### Crystals of space group P3m1 that contain sulfur compared by density and lattice parameter a

We calculated the density and lattice parameter a of 7 crystals of space group P3m1 that contain sulfur with rev-vdW-DF2. The calculations used Quantum ESPRESSO. The table gives the results. Mean atomic masses are taken from the formula alone.

| crystal | density (g/cm³) | mean atomic mass (u) | a (Å) |
|---|---|---|---|
| HfWSeS3 | 7.325 | 89.6 | 3.46 |
| Al2CuPbS5 | 4.768 | 53.9 | 3.57 |
| Pt2Se3S | 9.161 | 109.9 | 3.73 |
| ZrTi2Se3S3 | 4.502 | 57.8 | 3.54 |
| Al2CuGeS5 | 3.679 | 38.9 | 3.53 |
| Al2CuSnS5 | 3.965 | 44.1 | 3.58 |
| Mo4Te7S | 7.386 | 109.1 | 3.50 |

Here, knowing the lattice parameter a says little about the density. Consider Al2CuGeS5 3.53 Å, Al2CuSnS5 3.58 Å, Al2CuPbS5 3.57 Å. Here one element is replaced by the next one down its group. The lattice parameter a rises at some steps and falls at others.